## Defect formation energy and maximum gap near the Fermi level of point defects in crystals that contain germanium

These 10 point defects in crystals that contain germanium are listed with their defect formation energy and maximum gap near the Fermi level, which we calculated with PBE in VASP 6.6.1.

```
crystal    crystal structure                                              defect  defect formation energy (eV)  max. gap near the Fermi level (eV)
SiGe                    Pmma                 Ge-on-Si antisite, cell of 32 atoms                           0.0                                0.26
Si3Ge2                   R3m                   Li interstitial, cell of 41 atoms                           0.3                                0.50
SiGe2                   Imm2  Si-on-Ge antisite (next to 4 Ge), cell of 30 atoms                           0.0                                0.51
ZnGeP2                 I-42d                  P-on-Ge antisite, cell of 32 atoms                           1.3                                0.69
Si9Ge                     Cm   Ge-on-Si antisite (site 7 of 9), cell of 30 atoms                           0.0                                0.71
SiGeSnN4                  Pm   Ge-on-Si antisite (site 1 of 2), cell of 28 atoms                           2.3                                1.50
Hf2SiGeO8                I-4          O vacancy (next to 1 Si), cell of 23 atoms                           5.8                                2.34
SiGeO4                P2_1/c                 Ge-on-Si antisite, cell of 36 atoms                           3.1                                2.58
Si3GeO8                 Cmmm           O vacancy (site 1 of 3), cell of 23 atoms                           5.0                                2.86
Si5GeN8                   Pm   Ge-on-Si antisite (site 2 of 5), cell of 42 atoms                           2.6                                3.89
```

The mean defect formation energy is 4.6 eV for the 3 crystals that contain oxygen and 0.9 eV for all the others. A larger maximum gap near the Fermi level usually comes with a higher defect formation energy here, with some exceptions. Take the Ge-on-Si antisite in Si5GeN8 and the O vacancy in Hf2SiGeO8: the maximum gap near the Fermi level is larger for the Ge-on-Si antisite in Si5GeN8 (3.89 eV against 2.34 eV), but the defect formation energy is lower (2.6 eV against 5.8 eV). A further case that does not fit is the Ge-on-Si antisite in Si9Ge against the Li interstitial in Si3Ge2. Here the Ge-on-Si antisite in Si9Ge has the larger maximum gap near the Fermi level, 0.71 eV to 0.50 eV, but its defect formation energy is lower, 0.0 eV to 0.3 eV.

The defects are neutral, and their energies refer to atoms exchanged with the pure elements.